### Elastic constant C12 and Poisson's ratio of crystals of space group P4/nmm that contain fluorine

The table below gives the elastic constant C12 and Poisson's ratio of 12 crystals of space group P4/nmm that contain fluorine. I calculated all values with PET-MAD-S 1.6 in UPET 0.3.1.

| crystal | C12 (GPa) | Poisson's ratio |
|---|---|---|
| CaIF | 12.8 | 0.2604 |
| CaClF | 34.0 | 0.2822 |
| CaMgBiF | 21.6 | 0.2860 |
| BaScGeF | 21.0 | 0.2878 |
| BaCdBiF | 13.9 | 0.2934 |
| BaSrF4 | 45.4 | 0.2974 |
| BaClF | 23.1 | 0.3076 |
| CaCdBiF | 23.6 | 0.3113 |
| BaGaGeF | 32.9 | 0.3150 |
| CaCdPF | 31.5 | 0.3392 |
| SrZnNF | 54.0 | 0.3449 |
| SrCdF4 | 81.7 | 0.3696 |

Crystals with a higher elastic constant C12 mostly have a higher Poisson's ratio as well. The tendency does not hold for CaClF and BaClF. The elastic constant C12 is 34.0 GPa for CaClF and 23.1 GPa for BaClF, so it is higher for CaClF, whereas the Poisson's ratio of CaClF (0.2822) is lower than that of BaClF (0.3076). The Poisson's ratio is highest for SrCdF4 and lowest for CaIF, with values of 0.3696 and 0.2604.